This table holds band gap, lattice parameter a and density for 12 crystals of space group Pmmm that contain oxygen. The values come from r2SCAN calculations in the unnamed code. No calculation enters the mean atomic mass, which follows from the formula.

| crystal | band gap (eV) | mean atomic mass (u) | a (Å) | density (g/cm³) |
|---|---|---|---|---|
| BaZrHfPbO6 | 3.9 | 71.02 | 4.1697 | 8.1 |
| HfTa3O8 | 0.0 | 70.78 | 2.9886 | 9.8 |
| SrHfSnPbO6 | 3.9 | 68.80 | 4.1145 | 8.3 |
| BaSrZrPbO6 | 2.2 | 61.94 | 4.2234 | 6.9 |
| SrCaHfSnO6 | 4.4 | 52.09 | 4.0833 | 6.4 |
| Zr3HfO8 | 3.9 | 48.35 | 3.5931 | 7.3 |
| Sr2InCu3O7 | 0.0 | 45.59 | 3.6489 | 6.2 |
| Zr3GeO8 | 1.6 | 39.52 | 3.5741 | 6.2 |
| NiCuO2 | 0.0 | 38.56 | 2.7497 | 6.3 |
| TiSnO4 | 2.2 | 38.43 | 3.0762 | 5.7 |
| Ti2GeSnO8 | 1.9 | 34.59 | 2.9863 | 5.4 |
| ZrSiGe2O8 | 1.9 | 32.71 | 2.9116 | 5.5 |

The largest lattice parameter a belongs to BaSrZrPbO6, the smallest to NiCuO2. As a rule, a higher mean atomic mass goes with a larger lattice parameter a in this table.

HfTa3O8 runs against this: its mean atomic mass is higher than that of Sr2InCu3O7 (70.78 u against 45.59 u), but its lattice parameter a is smaller (2.9886 Å against 3.6489 Å). The tendency also fails for NiCuO2 and Ti2GeSnO8. Although the mean atomic mass of NiCuO2 is higher (38.56 u against 34.59 u), its lattice parameter a is smaller (2.7497 Å against 2.9863 Å for Ti2GeSnO8). For BaZrHfPbO6 and HfTa3O8, the mean atomic mass is close (71.02 u, 70.78 u), while the lattice parameter a is not (4.1697 Å, 2.9886 Å). Averaged over the 3 crystals that contain lead, the lattice parameter a is 4.1692 Å. The remaining crystals average 3.2902 Å.